For 6 crystals of the Cu3Au type, we calculated the Fermi velocity, lattice parameter a, shear modulus and Poisson's ratio. The calculations used LDA and were carried out in SIESTA 5.4.2.

\begin{tabular}{lrrrr}
\hline
crystal & mean Fermi velocity (×10⁵ m/s) & a (Å) & shear modulus (GPa) & Poisson's ratio \\
\hline
GaAu3 & 9.4 & 4.04 & 16.86 & 0.45 \\
PtW3 & 6.5 & 3.93 & 139.97 & 0.32 \\
AgMo3 & 6.4 & 3.93 & 99.02 & 0.33 \\
MgAu3 & 10.9 & 4.05 & 32.74 & 0.39 \\
Mg3Sn & 9.8 & 4.41 & 29.61 & 0.26 \\
VFe3 & 3.5 & 3.46 & 136.36 & 0.30 \\
\hline
\end{tabular}

The shear modulus is highest for PtW3 (139.97 GPa) and lowest for GaAu3 (16.86 GPa). There is a clear tendency here. The lattice parameter a is usually smaller when the shear modulus is higher. PtW3 and VFe3 break the pattern. The shear modulus of PtW3, 139.97 GPa, is higher than the 136.36 GPa of VFe3. Even so, its lattice parameter a is larger: 3.93 Å against 3.46 Å.